The table lists the ionisation energy and band gap of 14 films with (11-20) faces. All values were calculated with PBE0 in the unnamed code. The crystal structures were relaxed beforehand with PBEsol.

```
crystal	crystal structure	film	ionisation energy (eV)	band gap (eV)
LaAlO3(11-20)	R-3c	8.0 Å	7.56	6.069
ZnS(11-20)	P6_3mc	7.6 Å	7.26	4.589
MgGaInO4(11-20)	R3m	5.0 Å	7.11	3.862
AlBiO3(11-20)	R3c	10.7 Å	6.91	3.971
ScZnInO4(11-20)	R3m	8.5 Å	6.71	4.187
Zn5Te3S2(11-20)	R3m	8.2 Å	6.30	3.489
GaIn3N4(11-20)	R3m	8.6 Å	6.16	2.032
AlIn4Sb2P3(11-20)	R3m	8.6 Å	5.68	2.267
Pb5Te2Se2S(11-20)	R3m	8.8 Å	5.32	2.142
Al2TeC(11-20)	R3m	10.8 Å	5.31	1.917
AlGa4Sb5(11-20)	R3m	8.7 Å	5.24	1.753
Sc2AlInN4(11-20)	R-3m	7.9 Å	4.70	2.317
YScInN3(11-20)	P3m1	10.0 Å	4.50	2.600
Sc3InN4(11-20)	R-3m	8.0 Å	4.48	2.074
```

LaAlO3(11-20) has the largest band gap in the table, 6.069 eV. The smallest band gap belongs to AlGa4Sb5(11-20), with 1.753 eV. As a rule, the band gap is larger in the crystals whose ionisation energy is higher. The rule is not strict. GaIn3N4(11-20) has a higher ionisation energy than YScInN3(11-20) (6.16 eV against 4.50 eV). Yet its band gap is smaller: 2.032 eV against 2.600 eV. The tendency fails for AlGa4Sb5(11-20) and Sc3InN4(11-20) too. For AlGa4Sb5(11-20), the ionisation energy is 5.24 eV. For Sc3InN4(11-20), it is 4.48 eV. So AlGa4Sb5(11-20) has the higher ionisation energy. But the band gap of AlGa4Sb5(11-20) is 1.753 eV, and that of Sc3InN4(11-20) is 2.074 eV. The band gap of AlGa4Sb5(11-20) is therefore smaller. Take the 4 crystals that contain oxygen. Their band gap is 4.522 eV on average. The remaining crystals average 2.518 eV.